# Crystals of space group P-4m2 that contain arsenic, calculated shear modulus, lattice parameter a, density and formation energy

This memo covers 10 crystals of space group P-4m2 that contain arsenic. Their shear modulus, lattice parameter a, density and formation energy were calculated with SevenNet 0.13.0 using SevenNet-0, and the results are tabulated below.

| crystal | shear modulus (GPa) | a (Å) | density (g/cm³) | formation energy (eV/atom) |
|---|---|---|---|---|
| In2SbAs | 13 | 4.5206 | 5.37 | −0.16 |
| Ga2SbAs | 18 | 4.2124 | 5.22 | −0.22 |
| ZnGeAs2 | 18 | 4.0381 | 5.07 | −0.17 |
| Na2CdFeAs2 | 10 | 4.2254 | 4.65 | −0.17 |
| Na2MnZnAs2 | 12 | 4.1513 | 4.20 | −0.36 |
| Al3CuAs2Se2 | 27 | 3.9979 | 4.11 | −0.56 |
| AlInB4As2P4 | 35 | 3.4158 | 4.06 | −0.14 |
| Al2Ga4As3P3 | 32 | 3.9645 | 4.06 | −0.46 |
| Al2SbAs | 22 | 4.1957 | 3.92 | −0.32 |
| Al6AsP5 | 32 | 3.9159 | 2.55 | −0.62 |

At the top of the range for shear modulus is AlInB4As2P4, with 35 GPa. At the bottom is Na2CdFeAs2, with 10 GPa. On the whole, crystals with a higher shear modulus have a smaller lattice parameter a. Ga2SbAs and Na2MnZnAs2 are an exception: the shear modulus of Ga2SbAs is higher (18 GPa against 12 GPa), but its lattice parameter a of 4.2124 Å is larger than that of Na2MnZnAs2 (4.1513 Å). The 3 crystals that contain phosphorus have a mean shear modulus of 33 GPa, against 17 GPa for the remainder.